### Computed ionisation energy and minimum direct gap for films that contain aluminium

This table brings together 7 films that contain aluminium and reports their ionisation energy and minimum direct gap, which we compute with PBEsol+D3 in SIESTA 5.4.2. All calculations start from structures that PBE had already relaxed.

```
crystal	crystal structure	film	ionisation energy (eV)	minimum direct gap (eV)
AlSb(110)	zinc blende	13.2 Å	4.71	1.244
AlGa2SbAs2(010)	Cm	8.4 Å	4.87	1.123
AlIn2As2P(11-20)	P3m1	6.3 Å	5.16	0.719
AlGa2AsP2(11-20)	P3m1	7.9 Å	5.29	1.490
InAlN2(11-20)	P3m1	6.7 Å	5.41	1.182
LaAlO3(100)	I4/mcm	10.8 Å	6.16	3.663
Al2O3(100)	C2/m	5.8 Å	7.12	4.073
```

AlSb(110) has the lowest ionisation energy of the set and Al2O3(100) the highest, with 4.71 eV and 7.12 eV. A larger minimum direct gap usually goes with a higher ionisation energy, although the trend is not strict. Compare AlSb(110) with AlIn2As2P(11-20): the minimum direct gap of AlSb(110), 1.244 eV, exceeds that of AlIn2As2P(11-20), 0.719 eV, yet the ionisation energy of AlSb(110), 4.71 eV, is lower than the 5.16 eV of AlIn2As2P(11-20). Averaged over the 3 crystals that contain arsenic, the ionisation energy comes to 5.11 eV, compared with 5.85 eV for the rest.